Volume per atom, band gap on the k-point mesh and maximum atomic spin moment for a set of crystals of space group I4/mcm

For this exercise we computed the volume per atom, band gap on the k-point mesh and maximum atomic spin moment of 9 crystals of space group I4/mcm with PBE+U, using VASP 6.6.1, and collected the results in the following table. A gap below 0.1 eV counts as zero. The mean atomic mass in the table is not a result of the calculations, since it follows directly from the chemical formula.

| crystal | volume per atom (Å³) | gap on the k-point mesh (eV) | max. spin moment of an atom (μB) | mean atomic mass (u) |
|---|---|---|---|---|
| SrGd2ZnSe5 | 25.50 | 0.56 | 6.9 | 95.82 |
| EuReNO2 | 12.55 | 0.00 | 6.7 | 76.84 |
| EuTiO3 | 12.19 | 0.23 | 6.7 | 49.56 |
| EuNi9Si4 | 12.54 | 0.00 | 6.7 | 56.61 |
| Sr3CoO4F | 14.91 | 1.79 | 3.0 | 44.98 |
| Sr3CrO4F | 15.26 | 1.99 | 2.8 | 44.21 |
| CoPbF4 | 15.50 | 2.65 | 2.8 | 57.02 |
| Ba3VO4F | 17.83 | 1.28 | 1.8 | 60.66 |
| YV2F11 | 13.74 | 1.92 | 1.0 | 28.55 |

Grouping the crystals gives the following means for the band gap on the k-point mesh: 1.93 eV for the 5 that contain fluorine, and 0.20 eV for the remainder. As a rule, though not without exceptions, the crystals whose band gap on the k-point mesh is larger are those whose maximum atomic spin moment is smaller. You can see an exception in SrGd2ZnSe5 and EuReNO2: SrGd2ZnSe5 has the larger band gap on the k-point mesh of the two, 0.56 eV compared with 0.00 eV, and still its maximum atomic spin moment (6.9 μB) is larger than that of EuReNO2 (6.7 μB).